Here we collect the densities of states near the Fermi level of 11 crystals that contain tin. The values come from calculations with PBE, run in CP2K. The geometries come from an earlier relaxation with PBEsol. The mean atomic mass is set by the formula of each crystal. The calculations do not affect it.

```
crystal,mean atomic mass (u),DOS within 0.2 eV of the Fermi level (states/eV per atom)
Si4GeSn5 (R3m),77.85,0.18
Ge5Sn4C (R3m),85.00,0.19
Ag2AuSn (Pmmn),132.85,0.29
BaNb2SnO6 (P4/mmm),53.78,0.31
Li2Sn2C3 (R3m),41.05,0.32
NiCu5Sn2 (Pm),76.73,0.34
Cu3Ag3Sn2 (Pm),93.96,0.37
NiCu2Sn (Amm2),76.12,0.44
MgZnAgSn (F-43m),79.07,0.45
TiTaSnC (P3m1),89.88,0.78
CeAlSn (I4_1md),95.27,1.78
```

CeAlSn has the highest density of states near the Fermi level in the table, 1.78 states/eV per atom. Si4GeSn5 has the lowest, 0.18 states/eV per atom. We find no clear link between the density of states near the Fermi level and the mean atomic mass here.